The numbers in this table are calculated, not measured: formation energy and mean nearest-neighbour distance for 10 crystals that contain tin, from PBEsol runs in VASP.

| crystal | structure | formation energy (eV/atom) | mean nearest-neighbour distance (Å) |
|---|---|---|---|
| SnO2 | P6_3/mmc | -1.24 | 1.9149 |
| Sr4TiSnO8 | C2/m | -2.84 | 2.1084 |
| ZrHfSnPbO6 | F-43m | -2.52 | 2.2242 |
| Ni3PtSiSn | P3m1 | -0.35 | 2.4185 |
| Zn2Sn2SbAsP2 | P1 | -0.11 | 2.4455 |
| Si2Ge3Sn3 | P3m1 | 0.09 | 2.5302 |
| Co3AuSn4 | P2/m | -0.12 | 2.5437 |
| TaV2Mn3Sn2 | Amm2 | 0.03 | 2.5684 |
| NiAg2Sn | Pmm2 | 0.02 | 2.7597 |
| Ge3Sn2Te5 | C2/m | -0.15 | 2.9647 |

The formation energy of Si2Ge3Sn3 is highest in the table at 0.09 eV/atom, while that of Sr4TiSnO8 is lowest at -2.84 eV/atom. In most cases the crystal with the higher formation energy also has the larger mean nearest-neighbour distance. Compare Si2Ge3Sn3 with Ge3Sn2Te5: formation energy is 0.09 eV/atom and -0.15 eV/atom, mean nearest-neighbour distance is 2.5302 Å and 2.9647 Å. So Si2Ge3Sn3 has the higher formation energy but the smaller mean nearest-neighbour distance. Among the crystals, 3 contain oxygen. Their mean formation energy is -2.20 eV/atom, against -0.08 eV/atom for the remaining ones.